### Computed values of density of states near the Fermi level, mean nearest-neighbour distance, Grüneisen parameter and entropy at 298 K for crystals of space group Fd-3m

Using PBEsol in Quantum ESPRESSO 7.5, the density of states near the Fermi level, mean nearest-neighbour distance, Grüneisen parameter and entropy at 298 K were calculated for 7 crystals of space group Fd-3m, and these values make up the table below.

```
crystal  DOS within 0.2 eV of the Fermi level (states/eV per atom)  mean nearest-neighbour distance (Å)  Grüneisen parameter at 300 K  entropy at 298 K (J/(K·mol of atoms))
LiCd                                                          0.32                                2.861                          1.53                                   35.1
Nb                                                            0.99                                2.839                          1.48                                   34.2
TaW                                                           0.70                                2.775                          1.72                                   34.8
NbW                                                           0.62                                2.772                          1.68                                   31.5
LiAl                                                          0.17                                2.733                          1.33                                   22.8
LiGa                                                          0.18                                2.662                          1.51                                   28.5
LiZn                                                          0.30                                2.617                          1.46                                   28.6
```

The Grüneisen parameter ranges from 1.33 for LiAl, which has the smallest Grüneisen parameter, up to 1.72 for TaW, which has the largest Grüneisen parameter. There is a tendency in the table for a higher entropy at 298 K to go together with a larger Grüneisen parameter, even if not every crystal fits it. LiCd does not follow this trend, however: its entropy at 298 K is higher than that of TaW (35.1 J/(K·mol of atoms) against 34.8 J/(K·mol of atoms)), yet its Grüneisen parameter, 1.53, is smaller than the 1.72 of TaW. The 4 crystals that contain lithium have a mean Grüneisen parameter of 1.46, compared with 1.63 for the rest.